The table covers 12 point defects in crystals that contain cobalt. Its columns give the distance to the site's neighbours and change in volume per atom. Every value comes from a calculation with PET-OMat-S in UPET 0.3.1.

| crystal | crystal structure | defect | mean distance to neighbours (Å) | change in volume (%) |
|---|---|---|---|---|
| Al4CoPtRu2 | P4/mmm | Fe-doped, cell of 32 atoms | 2.52 | −0.88 |
| TaNbCo4 | F-43m | Mo-doped, cell of 24 atoms | 2.79 | −0.63 |
| Co4SiGe3 | R3 | 6.25% Fe, −1% biaxial strain in the (0001) plane | 2.60 | −0.05 |
| TiTaCoRu | P4mm | 12.5% Ni | 2.86 | −0.03 |
| Ti4Co7Ge6 | Im-3m | Fe-doped, cell of 34 atoms | 2.39 | −0.01 |
| FeCoB | Fmmm | Cu-doped, cell of 36 atoms | 2.49 | 0.17 |
| CoPtSi2 | Pmc2_1 | Mn-doped, cell of 32 atoms | 2.55 | 0.25 |
| Fe7Co | Im-3m | 3.57% Zn | 2.50 | 0.68 |
| MnFeCo3Ni3 | P-4m2 | 16.7% Cu | 2.50 | 0.70 |
| Co2NiPdGe4 | Pm | 12.5% Cu | 2.47 | 0.71 |
| TiCrCo4 | F-43m | Zr-doped, cell of 24 atoms | 2.84 | 2.11 |
| Co4WMo3 | P-6m2 | 25% Pt | 2.78 | 4.36 |

The change in volume per atom and the distance to the site's neighbours are not clearly related here. The change in volume per atom is largest for Co4WMo3 with 25% Pt and smallest for Fe-doped Al4CoPtRu2. The values are 4.36 % and −0.88 %.